The table below contains 14 crystals that contain gallium, together with their electronic permittivity, Debye temperature and shear modulus as calculated in VASP 6.6.1 with PBEsol.

```json
[
  {"crystal": "Zn2Al3GaO8 (R-3m)", "electronic relative permittivity": 3.63, "elastic Debye temperature (K)": 688.42, "shear modulus (GPa)": 98},
  {"crystal": "AlGaInN3 (P2_1)", "electronic relative permittivity": 6.02, "elastic Debye temperature (K)": 571.01, "shear modulus (GPa)": 90},
  {"crystal": "AlGa3O6 (R3)", "electronic relative permittivity": 4.06, "elastic Debye temperature (K)": 670.53, "shear modulus (GPa)": 106},
  {"crystal": "ScAlGa2N4 (P2/m)", "electronic relative permittivity": 7.91, "elastic Debye temperature (K)": 751.20, "shear modulus (GPa)": 135},
  {"crystal": "Sc3Zn2GaO8 (R-3m)", "electronic relative permittivity": 4.51, "elastic Debye temperature (K)": 576.23, "shear modulus (GPa)": 73},
  {"crystal": "YGaInN3 (P3m1)", "electronic relative permittivity": 9.79, "elastic Debye temperature (K)": 445.08, "shear modulus (GPa)": 68},
  {"crystal": "AlGaS5 (I-4)", "electronic relative permittivity": 8.77, "elastic Debye temperature (K)": 367.23, "shear modulus (GPa)": 28},
  {"crystal": "GaN (zinc blende)", "electronic relative permittivity": 5.94, "elastic Debye temperature (K)": 615.41, "shear modulus (GPa)": 106},
  {"crystal": "AlGaAg2S4 (I-4)", "electronic relative permittivity": 6.72, "elastic Debye temperature (K)": 269.88, "shear modulus (GPa)": 22},
  {"crystal": "Lu2AlGaO6 (R3)", "electronic relative permittivity": 4.11, "elastic Debye temperature (K)": 481.46, "shear modulus (GPa)": 85},
  {"crystal": "GaAsS4 (I-4)", "electronic relative permittivity": 6.41, "elastic Debye temperature (K)": 237.87, "shear modulus (GPa)": 14},
  {"crystal": "ScAlGaInO6 (Cm)", "electronic relative permittivity": 3.96, "elastic Debye temperature (K)": 527.66, "shear modulus (GPa)": 64},
  {"crystal": "RbHf2GaO6 (P4/mmm)", "electronic relative permittivity": 4.19, "elastic Debye temperature (K)": 466.31, "shear modulus (GPa)": 82},
  {"crystal": "Y2GaInN4 (P2/m)", "electronic relative permittivity": 9.04, "elastic Debye temperature (K)": 442.59, "shear modulus (GPa)": 65}
]
```

The highest shear modulus in the table belongs to ScAlGa2N4, at 135 GPa, and the lowest to GaAsS4, at 14 GPa. As a general tendency, the Debye temperature is higher where the shear modulus is higher. An exception is found in YGaInN3 and ScAlGaInO6: although the shear modulus of YGaInN3 is higher (68 GPa against 64 GPa), its Debye temperature is lower than that of ScAlGaInO6 (445.08 K against 527.66 K). For the 3 crystals that contain sulfur, the shear modulus averages 21 GPa. The other crystals average 88 GPa.